## Volume per atom and formation energy for a set of crystals that contain silicon

I calculated volume per atom and formation energy for 7 crystals that contain silicon with MACE-MPA-0, using MACE 0.3.16. The results are collected in the table below. Unlike the other values, the mean atomic mass follows from the formula alone.

| crystal | structure | volume per atom (Å³) | mean atomic mass (u) | formation energy (eV/atom) |
|---|---|---|---|---|
| SiGe3O8 | C2 | 15.928 | 31.16 | −2.085 |
| Zr2HfSiO8 | Pmm2 | 11.116 | 43.08 | −3.079 |
| AlCoNi4Si4 | Cmmm | 11.162 | 43.30 | −0.401 |
| CdCu2SiS4 | Ama2 | 20.590 | 49.48 | −0.377 |
| SiGe2SnS5 | Cm | 22.441 | 50.26 | −0.254 |
| Co2NiPtSi4 | Pm | 12.668 | 60.50 | −0.569 |
| Ni2PdPtRu2Si3 | Amm2 | 12.907 | 78.36 | −0.544 |

Crystals with a larger volume per atom mostly have a higher formation energy as well. SiGe3O8 and AlCoNi4Si4 are an exception. SiGe3O8 has the larger volume per atom (15.928 Å³ against 11.162 Å³). Yet its formation energy is lower, at −2.085 eV/atom against −0.401 eV/atom. Of all the crystals, SiGe2SnS5 has the largest volume per atom, at 22.441 Å³, and Zr2HfSiO8 has the smallest, at 11.116 Å³. Among the entries, 3 crystals contain nickel. Their mean volume per atom comes to 12.246 Å³, while the remaining crystals give 17.519 Å³.